Films with (110) faces that contain nickel: surface energy and mean nearest-neighbour distance

The table below lists the surface energy and mean nearest-neighbour distance of 16 films with (110) faces that contain nickel, calculated with EAM in LAMMPS.

| crystal | crystal structure | film | surface energy (J/m²) | mean nearest-neighbour distance (Å) |
|---|---|---|---|---|
| Ta2Ni3(110) | P4/nmm | 8.9 Å | 1.981 | 2.458 |
| FeCoNiPt(110) | P4mm | 3.7 Å | 2.359 | 2.481 |
| Fe3Ni2(110) | I4/mmm | 3.5 Å | 1.677 | 2.485 |
| FeCo2Ni3(110) | P4mm | 3.5 Å | 1.930 | 2.486 |
| CoNiCu(110) | I4mm | 5.2 Å | 1.815 | 2.487 |
| Fe2NiCu(110) | P4/mmm | 3.6 Å | 1.624 | 2.490 |
| Ni5Pt(110) | Pmmm | 6.3 Å | 2.062 | 2.490 |
| FeNi2(110) | I4/mmm | 8.9 Å | 1.764 | 2.490 |
| Fe5Ni4Pt(110) | Pmmm | 8.4 Å | 1.768 | 2.491 |
| CoNiPt(110) | I4mm | 9.3 Å | 2.418 | 2.492 |
| NiCu5(110) | P4/mmm | 3.6 Å | 2.312 | 2.527 |
| CoNiPd2(110) | Pmmm | 4.3 Å | 1.618 | 2.535 |
| Ni2PdPt(110) | Pmmm | 6.5 Å | 1.957 | 2.540 |
| ZrNi(110) | Cmcm | 9.4 Å | 2.369 | 2.588 |
| NiPd(110) | P4/mmm | 11.5 Å | 1.644 | 2.599 |
| NiAg3(110) | P4/mmm | 8.0 Å | 1.058 | 2.671 |

For the crystals listed, the mean nearest-neighbour distance and the surface energy appear to be unrelated in any clear way. FeNi2(110) and CoNiPt(110) differ little in mean nearest-neighbour distance (2.490 Å and 2.492 Å) but clearly in surface energy (1.764 J/m² and 2.418 J/m²).